# Crystals that contain cadmium: elastic constant C11, Young's modulus and Debye temperature

The 16 crystals that contain cadmium in this table are compared by elastic constant C11, Young's modulus and Debye temperature. The calculations used WC and were run in SIESTA.

```
crystal      structure  C11 (GPa)  Young's modulus (GPa)  elastic Debye temperature (K)
Cd2Rh           P4/mmm      190.9                 126.57                          284.7
ZnCd3S4          P-43m       84.2                  55.97                          245.0
MgZnCd2O4        P-4m2      168.9                  61.87                          276.8
CdPb2Te3         P-3m1       74.5                  52.37                          166.4
ZnCd3Te4         P-43m       56.7                  36.41                          159.2
Cd3PbTe4         P-43m       49.1                   8.73                           72.3
CdS           wurtzite       91.3                  46.43                          214.1
ZnCd3Se4         P-43m       72.2                  48.03                          199.6
CdSe         rock salt      150.0                  84.84                          251.4
CdTe       zinc blende       55.5                  35.86                          155.2
MgCdO2           P-4m2      158.7                  72.62                          319.8
Cd3BN3          P4/mmm      210.1                  95.61                          317.5
HfCdN2        I4_1/amd      347.0                 238.07                          422.7
CdS          rock salt      166.0                 100.71                          309.4
Cd3TeS2          I-4m2       83.1                  39.40                          182.7
CaCdPF          P4/nmm      136.3                  78.81                          322.7
```

With some exceptions, the crystals with higher Debye temperatures are also those with higher Young's moduli. Compare CaCdPF (Debye temperature 322.7 K, Young's modulus 78.81 GPa) with Cd2Rh (Debye temperature 284.7 K, Young's modulus 126.57 GPa). The Debye temperature is higher for CaCdPF, but the Young's modulus is lower, contrary to the tendency.

Another exception is CdS (wurtzite). Its Debye temperature of 214.1 K is higher than the 166.4 K of CdPb2Te3, yet its Young's modulus, 46.43 GPa, is lower than that of CdPb2Te3 (52.37 GPa). The mean Debye temperature is 147.2 K for the 5 crystals that contain tellurium and 287.6 K for all others. The Debye temperature decreases at each step of the series ZnCd3S4 245.0 K, ZnCd3Se4 199.6 K, ZnCd3Te4 159.2 K, in which only one element changes, moving down a group of the periodic table. HfCdN2 has the highest Debye temperature in the table (422.7 K). The lowest Debye temperature is found for Cd3PbTe4 (72.3 K).